### Table of elastic constant C33, elastic constant C44 and lattice parameter a for crystals of space group R-3 that contain selenium

Listed below are 12 crystals of space group R-3 that contain selenium with their elastic constant C33, elastic constant C44 and lattice parameter a, calculated in MACE 0.3.16 at the MACE-MPA-0 level.

```
crystal,C33 (GPa),C44 (GPa),a (Å)
NiMo6Se8,144.3,25.6,9.814
CoMo6Se8,124.6,29.6,9.692
PdPt3Se8,128.6,33.4,8.803
Mg6TeSeO12,214.1,74.6,8.576
Mg3SeO6,221.5,75.6,8.507
La2CoNiSe6,84.2,17.6,7.320
MgGeSe3,67.7,9.8,6.671
Mn5CuSe6,94.3,17.3,6.657
Fe5CuSe6,96.3,27.7,6.569
ZnGeSe3,19.4,2.0,6.519
Ni5CuSe6,157.0,15.9,6.451
LaScB2Se6,65.0,16.3,6.439
```

Across the table, the lattice parameter a mostly increases with the elastic constant C44. Mg3SeO6 and NiMo6Se8 depart from this tendency. The elastic constant C44 of Mg3SeO6 is higher (75.6 GPa against 25.6 GPa), but its lattice parameter a is smaller (8.507 Å against 9.814 Å). Mg6TeSeO12 and CoMo6Se8 form another exception. Of the two, Mg6TeSeO12 has the higher elastic constant C44, 74.6 GPa against 29.6 GPa, but its lattice parameter a of 8.576 Å is smaller than the 9.692 Å of CoMo6Se8. The lattice parameter a is largest for NiMo6Se8, at 9.814 Å, and smallest for LaScB2Se6, at 6.439 Å. A mean lattice parameter a of 6.559 Å is found for the 3 crystals that contain copper, compared with 8.038 Å for the rest.